**The maximum atomic spin moment and density of states near the Fermi level of crystals with the cubic perovskite structure that contain oxygen**

I ran LAK calculations in VASP for 6 crystals with the cubic perovskite structure that contain oxygen, and the table below gives the maximum atomic spin moment and density of states near the Fermi level that came out of them. I should add that the structures used here had already been relaxed with PBEsol.

```
crystal  max. spin moment of an atom (μB)  DOS within 0.2 eV of the Fermi level (states/eV per atom)
NdFeO3                               3.67                                                       1.34
MgCoO3                               2.08                                                       0.59
CaCoO3                               2.23                                                       0.54
SrCoO3                               2.53                                                       0.49
SrRuO3                               1.53                                                       0.23
LaMnO3                               3.73                                                       0.10
```

As far as this table goes, the density of states near the Fermi level shows no clear dependence on the maximum atomic spin moment. NdFeO3 comes out with the highest density of states near the Fermi level in the table (1.34 states/eV per atom), and LaMnO3 with the lowest density of states near the Fermi level (0.10 states/eV per atom). Take MgCoO3 0.59 states/eV per atom, CaCoO3 0.54 states/eV per atom, SrCoO3 0.49 states/eV per atom, where one element moves down its group and the rest stay the same. The density of states near the Fermi level goes down at every step. Although the maximum atomic spin moment of NdFeO3 (3.67 μB) is close to that of LaMnO3 (3.73 μB), the two crystals are quite far apart in density of states near the Fermi level, with 1.34 states/eV per atom against 0.10 states/eV per atom.